Crystals of four elements: minimum direct gaps

The following table gathers calculated minimum direct gaps for 11 crystals of four elements. The calculations were performed in Quantum ESPRESSO at the PBEsol level. The crystal structures had previously been relaxed with PBE+D3(BJ). The mean atomic mass depends only on the formula and is therefore not a calculated quantity.

```
crystal      structure  mean atomic mass (u)  minimum direct gap (eV)
Li2H2SO             Pm                  10.7                     3.40
AsPN2Cl4            Cm                  34.5                     2.92
Li2H2SeO            Pm                  18.5                     2.53
WMo3Se3S5         P3m1                  72.4                     1.40
AsPI4N2             Cm                  80.2                     1.31
WMoSeS3             Cm                  75.8                     1.29
WMoTeS3           P3m1                  83.9                     0.84
WMoSe2S2         P-6m2                  83.6                     0.70
Mo4Te2Se3S3       P3m1                  81.0                     0.64
ZrHf3Se4S4        P3m1                  89.2                     0.60
TiSn3Se5S3        P3m1                  74.6                     0.33
```

The extremes of minimum direct gap are found in Li2H2SO (3.40 eV) and TiSn3Se5S3 (0.33 eV). On the whole, crystals with a larger minimum direct gap have a lower mean atomic mass, though the tendency is not without exceptions. Compare WMoTeS3 with TiSn3Se5S3. With 0.84 eV against 0.33 eV, WMoTeS3 has a larger minimum direct gap, yet its mean atomic mass of 83.9 u is higher than the 74.6 u of TiSn3Se5S3. Averaged over the 8 crystals that contain sulfur, the minimum direct gap is 1.15 eV, compared with 2.25 eV for the others.